### Calculated Fermi velocity, mean nearest-neighbour distance, lattice parameter c and density for crystals with the hcp structure

Using GPAW with SCAN, I calculated the Fermi velocity, mean nearest-neighbour distance, lattice parameter c and density of 8 crystals with the hcp structure, as listed below.

```
crystal,mean Fermi velocity (×10⁵ m/s),mean nearest-neighbour distance (Å),c (Å),density (g/cm³)
Cu,10.532,2.52,4.157,9.248
Os,8.697,2.64,4.248,23.435
Pd,2.633,2.74,4.600,11.835
Ta,5.201,2.85,5.133,16.613
Au,13.462,2.88,4.867,18.721
Zr,3.282,3.18,5.154,6.501
Sc,2.324,3.23,5.183,3.002
Tl,11.405,3.40,5.428,11.479
```

Crystals with a larger mean nearest-neighbour distance mostly had a larger lattice parameter c as well. Au and Ta did not fit this. The mean nearest-neighbour distance of Au was larger (2.88 Å against 2.85 Å), but its lattice parameter c was smaller, 4.867 Å against 5.133 Å. The mean nearest-neighbour distance ranged from 2.52 Å for Cu up to 3.40 Å for Tl.